### Calculated effective electron mass, mean nearest-neighbour distance and formation energy for crystals that contain germanium

The table lists effective electron mass, mean nearest-neighbour distance and formation energy for 10 crystals that contain germanium, calculated with WC in SIESTA. The mean atomic mass follows directly from the formula and is not a calculated value.

| crystal | structure | mean atomic mass (u) | electron mass (mₑ) | mean nearest-neighbour distance (Å) | formation energy (eV/atom) |
|---|---|---|---|---|---|
| Al2SiGeO7 | Cm | 24 | 0.5 | 1.71 | −2.70 |
| Ti2SiGeO8 | Immm | 27 | 0.6 | 1.85 | −2.69 |
| ScInSiGeO7 | P1 | 34 | 0.4 | 1.77 | −2.49 |
| ZrTiGe2O6 | I4mm | 38 | 0.4 | 1.96 | −2.35 |
| ZrGe2N4 | R3m | 42 | 0.1 | 1.99 | −0.63 |
| Mg2Ge3Sn3O8 | Pm | 47 | 0.4 | 2.04 | −1.55 |
| HfGeO4 | I-4m2 | 53 | 0.5 | 1.95 | −2.54 |
| Mg2GeSn5O8 | Pm | 53 | 0.3 | 2.10 | −1.59 |
| KNaGeAs2 | Ima2 | 57 | 0.9 | 2.76 | −0.35 |
| Ge3SnSe8 | C2 | 81 | 0.2 | 2.43 | −0.23 |

The mean nearest-neighbour distance spans 1.71 Å (Al2SiGeO7) to 2.76 Å (KNaGeAs2). In most cases a larger mean nearest-neighbour distance comes with a higher formation energy. The comparison between Mg2GeSn5O8 and ZrGe2N4 breaks the pattern. The mean nearest-neighbour distance is 2.10 Å for Mg2GeSn5O8 and 1.99 Å for ZrGe2N4, but the formation energy of Mg2GeSn5O8, −1.59 eV/atom, is lower than the −0.63 eV/atom found for ZrGe2N4. With almost equal mean nearest-neighbour distance, 1.96 Å for ZrTiGe2O6 and 1.99 Å for ZrGe2N4, the two still differ clearly in formation energy, at −2.35 eV/atom and −0.63 eV/atom.